# Crystals of three elements: volume per atom and elastic constant C44

The volume per atom and elastic constant C44 of 9 crystals of three elements were calculated with PET-MAD-S 1.6 in UPET 0.3.1, and the results are collected in the following table.

| crystal | structure | volume per atom (Å³) | C44 (GPa) |
|---|---|---|---|
| Pd3Pb2As | R-3m | 19.395 | 5.45 |
| LaTeF | P6_3mc | 28.193 | 10.09 |
| LuGaO3 | R3 | 11.879 | 40.12 |
| Ru4GeSn3 | R3 | 16.582 | 55.30 |
| MoGeO2 | R-3m | 11.713 | 68.66 |
| Hf4C3N | Pm-3m | 12.262 | 152.42 |
| Zr2Nb3N5 | R-3m | 11.337 | 160.35 |
| Ti2Al3C4 | P6_3/mmc | 10.781 | 160.38 |
| Ta5NbC6 | P-3m1 | 11.135 | 201.75 |

Volume per atom and elastic constant C44 are negatively correlated in this set: crystals whose volume per atom is larger mostly have a lower elastic constant C44. One exception concerns LaTeF and Pd3Pb2As. The volume per atom is larger for LaTeF (28.193 Å³) than for Pd3Pb2As (19.395 Å³), whereas the elastic constant C44 is higher for LaTeF (10.09 GPa) than for Pd3Pb2As (5.45 GPa). The 3 crystals that contain carbon have a mean volume per atom of 11.393 Å³, compared with 16.517 Å³ for the others.